Crystals of two elements: volume per atom and density

Here are 10 crystals of two elements. We calculated their volume per atom and density with EAM, using LAMMPS. Everything is calculated except the mean atomic mass. That one you read off the formula.

```
crystal,mean atomic mass (u),volume per atom (Å³),density (g/cm³)
ZrTa6 (R-3),168.13,18.6,15.0
ZrW2 (cubic Laves),152.97,18.5,13.7
CoPd3 (C2/c),94.55,14.0,11.2
NiCu4 (R-3m),62.58,11.7,8.9
CoCu (CsCl type),61.24,11.7,8.7
AlAg3 (I4/mmm),87.65,16.9,8.6
Fe3Co2 (P4/mmm),57.08,11.4,8.3
Fe7Co (Fm-3m),56.23,11.7,8.0
AlAg (CsCl type),67.43,17.9,6.3
ZrTi2 (P-6m2),62.32,19.7,5.3
```

For the density, the two ends are ZrTa6 at 15.0 g/cm³ and ZrTi2 at 5.3 g/cm³. Now compare the mean atomic mass with the density. A higher mean atomic mass mostly comes with a higher density. But look at AlAg and CoCu. AlAg has the higher mean atomic mass, 67.43 u against 61.24 u. Yet its density is lower: 6.3 g/cm³ against 8.7 g/cm³. AlAg is less dense than CoCu, although its atoms weigh more. The reason is the volume per atom: 17.9 Å³ for AlAg, 11.7 Å³ for CoCu. Density is mass over that volume. Mean density: 11.3 g/cm³ for the 3 crystals that contain zirconium, 8.6 g/cm³ for the others.